## Comparing crystals that contain arsenic by maximum atomic spin moment and formation energy

Below you will find 9 crystals that contain arsenic. Their maximum atomic spin moment and formation energy were calculated with PBE, and VASP 6.6.1 was the program used. The column with the mean atomic mass is worked out from the formula and is not an output of the calculations.

```
crystal              max. spin moment of an atom (μB)  mean atomic mass (u)  formation energy (eV/atom)
Mn4As2C (P-62m)                                  2.44                  54.5                       -0.10
MnCr2As (I-4)                                    2.24                  58.5                        0.00
VNi4As2 (P4_2/mnm)                               1.88                  62.2                       -0.21
Co2CuAs (Pnma)                                   0.92                  64.1                        0.10
CsCaMn4As4 (P4/mmm)                              3.21                  69.2                       -0.47
Rb2Mn3GeAs4 (C222)                               3.65                  70.8                       -0.29
NbCr2As12 (C2/c)                                 1.54                  73.1                       -0.12
La6Co6As17 (I-43m)                               0.00                  84.9                       -0.69
Ba2MnAsP (Cmc2_1)                                3.96                  87.1                       -0.80
```

The highest formation energy belongs to Co2CuAs, at 0.10 eV/atom. At the other end sits Ba2MnAsP, whose formation energy of -0.80 eV/atom is the lowest in the table. Next, compare mean atomic mass and formation energy. In this table, a higher mean atomic mass usually goes along with a lower formation energy. Exceptions do occur, such as Co2CuAs compared with Mn4As2C. With 64.1 u against 54.5 u, Co2CuAs has the higher mean atomic mass, but its formation energy (0.10 eV/atom) is higher than that of Mn4As2C (-0.10 eV/atom).